Below are the bulk modulus and elastic constant C44 of 19 crystals that contain calcium. All values come from PET-OMat-S calculations run in UPET.

| crystal | bulk modulus (GPa) | C44 (GPa) |
|---|---|---|
| CaZrCo10 (P6/mmm) | 136.57 | 49.8 |
| CaPd (CsCl type) | 52.79 | 24.3 |
| CaMg4Sc (P-6m2) | 35.34 | 15.3 |
| Ca2CrReO6 (Fm-3m) | 172.19 | 56.7 |
| CaCoNiAs2 (I-4m2) | 82.83 | 47.4 |
| Ca2NiMoO6 (Fm-3m) | 141.52 | 58.9 |
| CaAs2O6 (P-31m) | 116.48 | 42.2 |
| CaRu4Sb12 (Im-3) | 84.94 | 31.5 |
| CaV2As2 (P-3m1) | 77.25 | 44.4 |
| Ba3CaMn4O12 (P-3m1) | 110.58 | 49.5 |
| CaCdO2 (P-4m2) | 81.85 | 29.5 |
| CaMgSn2 (P4/mmm) | 38.31 | 17.5 |
| CaGa2H2 (P-3m1) | 46.97 | 31.8 |
| CaRu2GeO6 (Fm-3m) | 165.83 | 34.8 |
| Ca2TiNiO6 (P4/mmm) | 137.93 | 76.0 |
| CaO (rock salt) | 107.95 | 72.2 |
| CaNi2 (cubic Laves) | 91.88 | 48.9 |
| CaLi3MnAs3 (R-3) | 41.52 | 27.9 |
| CaAl2S4 (spinel) | 70.23 | 18.7 |

Ca2CrReO6 has the highest bulk modulus, 172.19 GPa, while CaMg4Sc has the lowest, 35.34 GPa. The elastic constant C44 and the bulk modulus tend to rise together: a higher elastic constant C44 usually goes with a higher bulk modulus. CaO and CaRu2GeO6 go against this tendency. The elastic constant C44 of CaO is higher (72.2 GPa against 34.8 GPa), yet its bulk modulus is lower: 107.95 GPa against 165.83 GPa. The 8 crystals that contain oxygen have a mean bulk modulus of 129.29 GPa, the others one of 68.97 GPa.